Calculated maximum atomic spin moment, density and mean nearest-neighbour distance for crystals of space group F-43m

The table below lists the maximum atomic spin moment, density and mean nearest-neighbour distance of 10 crystals of space group F-43m, all calculated with PBEsol in the unnamed plane-wave code. A word of caution: this kind of calculation says nothing about whether each crystal can actually be made, and some are known only on paper.

```
crystal     max. spin moment of an atom (μB)  density (g/cm³)  mean nearest-neighbour distance (Å)
InAgPdRe                                1.56            12.94                               2.7798
MnCoPtGe                                3.56            11.98                               2.5800
MnAlFePt                                2.90            10.89                               2.5450
FeCoRuSi                                2.81             8.70                               2.4729
LiEuHfWO6                               6.72             8.10                               2.1244
V4InAuSe8                               1.72             6.31                               2.5150
LiAlFe4Se8                              0.94             5.79                               2.3714
TiNi4GeO8                               1.51             5.75                               1.8780
LiMn4CuS8                               2.30             4.09                               2.2628
Cu6SiO8                                 0.46             4.05                               1.8117
```

Density and mean nearest-neighbour distance broadly move in the same direction in this set: a higher density tends to come with a larger mean nearest-neighbour distance. LiEuHfWO6 and LiAlFe4Se8 go against the trend. The density is higher for LiEuHfWO6 (8.10 g/cm³ versus 5.79 g/cm³), but the mean nearest-neighbour distance of LiEuHfWO6 (2.1244 Å) is smaller than that of LiAlFe4Se8 (2.3714 Å). Although LiAlFe4Se8 and TiNi4GeO8 nearly match in density (5.79 g/cm³, 5.75 g/cm³), their mean nearest-neighbour distance values of 2.3714 Å and 1.8780 Å are clearly apart.